# Calculated values of formation energy and mean nearest-neighbour distance for crystals that contain hafnium

Calculations with PET-OMAD-S+D3(BJ) in UPET yield the formation energy and mean nearest-neighbour distance for 7 crystals that contain hafnium. These values make up the table. The column of mean atomic masses is taken from the formulas rather than computed.

| crystal | structure | formation energy (eV/atom) | mean atomic mass (u) | mean nearest-neighbour distance (Å) |
|---|---|---|---|---|
| HfSi3C4 | R3m | -0.1225 | 38.8 | 1.91 |
| Hf3Ge3N8 | R-3m | -0.9261 | 61.8 | 1.96 |
| HfCl4 | P2/c | -1.9300 | 64.1 | 2.36 |
| MgHfS3 | P4mm | -1.2458 | 59.8 | 2.42 |
| SrHfS3 | P4mm | -1.8686 | 72.5 | 2.54 |
| ZrHf3Pb4S12 | Pm | -1.2941 | 92.0 | 2.55 |
| BaHfS3 | P4mm | -2.0043 | 82.4 | 2.65 |

- Among these crystals, HfSi3C4 reaches the highest formation energy. The crystal with the lowest formation energy is BaHfS3.
- Where the mean nearest-neighbour distance is larger, the formation energy is usually lower.
- ZrHf3Pb4S12 and HfCl4 form an exception. The mean nearest-neighbour distance of ZrHf3Pb4S12 (2.55 Å) is larger than that of HfCl4 (2.36 Å). Even so, the formation energy of ZrHf3Pb4S12 (-1.2941 eV/atom) is higher than that of HfCl4 (-1.9300 eV/atom).
- Averaged over the 4 crystals that contain sulfur, the formation energy is -1.6032 eV/atom. For the remaining crystals the mean is -0.9929 eV/atom.